Volume per atom, lattice parameter b and density of crystals of space group Pbam that contain oxygen

The table below lists volume per atom, lattice parameter b and density for 9 crystals of space group Pbam that contain oxygen. All values are calculated, using MACE-MPA-0 in MACE.

| crystal | volume per atom (Å³) | b (Å) | density (g/cm³) |
|---|---|---|---|
| KCO2 | 15.1 | 11.11 | 2.278 |
| Ba2SnO4 | 17.7 | 10.59 | 6.134 |
| Ca2SnO4 | 13.5 | 9.82 | 4.617 |
| Mg2SiO4 | 9.1 | 8.89 | 3.678 |
| Zn2SiO4 | 9.5 | 9.50 | 5.545 |
| HfCd2O4 | 13.6 | 10.51 | 8.154 |
| Mg2SnO4 | 11.5 | 9.94 | 4.755 |
| Ca2HfO4 | 13.4 | 9.95 | 5.693 |
| Sr2Mn2O5 | 13.3 | 10.88 | 5.055 |

The lattice parameter b ranges from 8.89 Å for Mg2SiO4 to 11.11 Å for KCO2. There is a rough trend. A larger volume per atom mostly comes with a larger lattice parameter b. Sr2Mn2O5 and Ca2SnO4 are a counterexample. With 13.5 Å³ against 13.3 Å³, Ca2SnO4 has the larger volume per atom. But its lattice parameter b is smaller: 9.82 Å, against 10.88 Å for Sr2Mn2O5.